We calculated the change in volume per atom and distance to the site's neighbours of 16 point defects in crystals that contain molybdenum with PET-MAD-S 1.6. The runs were done in UPET. The table below collects the results.

| crystal | crystal structure | defect | change in volume (%) | mean distance to neighbours (Å) |
|---|---|---|---|---|
| Ta2W2Mo | I4mm | 10% Nb, +3% biaxial strain in the (001) plane | 0.06 | 3.0134 |
| TaWMo | I4mm | 11.1% Nb | 0.49 | 2.9823 |
| NbMoSi2Ge2 | Pm | 25% In | 4.24 | 2.8743 |
| BaMoO3 | cubic perovskite | 12.5% K | -0.89 | 2.8528 |
| WMo | Cmmm | 12.5% Nb | 0.62 | 2.7631 |
| MoN | P6_3/mmc | 25% Sb | 16.33 | 2.7047 |
| Ti3MoSi8 | Imm2 | Mg-doped, cell of 60 atoms | 0.68 | 2.6858 |
| WMo2Si6 | C222 | 12.5% Ta | 0.55 | 2.6272 |
| MoP | WC type | 5.56% Se, −0.8% biaxial strain in the (0001) plane | 0.41 | 2.5114 |
| W2MoN3 | P-6m2 | Se-doped, +2% biaxial strain in the (0001) plane, cell of 24 atoms | 3.37 | 2.4320 |
| TaMoN | P4/nmm | F-doped, cell of 24 atoms | 1.13 | 2.3820 |
| TiNb2MoN4 | P-6m2 | Bi-doped, cell of 32 atoms | 3.44 | 2.3778 |
| W2Mo3N5 | P-6m2 | 6.67% P | 3.66 | 2.3778 |
| TaWMoP3 | Amm2 | 16.7% C | -4.45 | 2.3723 |
| MoSi2C3 | P3m1 | P-doped, cell of 48 atoms | 1.76 | 2.3017 |
| WMo3C4 | Imm2 | Ta-doped, cell of 32 atoms | 0.64 | 2.2398 |

No systematic dependence of the distance to the site's neighbours on the change in volume per atom appears in these data. The mean change in volume per atom is 5.59 % over the 5 crystals that contain nitrogen. It is 0.37 % over the remaining crystals.